For this report I calculated the Debye temperature and elastic constant C33 of 13 crystals that contain aluminium, using PET-OMAD-S in UPET, and the results are gathered in the table below.

| crystal | structure | elastic Debye temperature (K) | C33 (GPa) |
|---|---|---|---|
| AlSb | NiAs type | 211 | 97 |
| AlIn2Sb3 | I-4m2 | 218 | 64 |
| AlIn4Sb2As3 | R3m | 224 | 92 |
| MgAlAu2 | P6_3/mmc | 261 | 158 |
| Al4SbP2N | P-4m2 | 409 | 105 |
| YAl2Si2 | P-3m1 | 411 | 122 |
| GaAlP2 | P-4m2 | 446 | 120 |
| Al4AsP3 | P-4m2 | 465 | 115 |
| AlGaIn2N4 | P3m1 | 475 | 307 |
| Al2AsN | P-4m2 | 504 | 164 |
| Al5B2P7 | R3m | 563 | 210 |
| Al2CoRu | P4/mmm | 571 | 316 |
| Al2Ga3InN6 | P-4m2 | 588 | 242 |

Crystals whose elastic constant C33 is higher mostly turn out to have a higher Debye temperature as well. MgAlAu2 and Al4AsP3 are a case where the tendency fails, since MgAlAu2 has the higher elastic constant C33 (158 GPa compared with 115 GPa) but a Debye temperature that is lower (261 K compared with 465 K). Another case that does not fit is AlGaIn2N4 against Al5B2P7. Although AlGaIn2N4 has the higher elastic constant C33, at 307 GPa rather than 210 GPa, its Debye temperature of 475 K is lower than the 563 K calculated for Al5B2P7. The Debye temperature ranges from 211 K for AlSb up to 588 K for Al2Ga3InN6.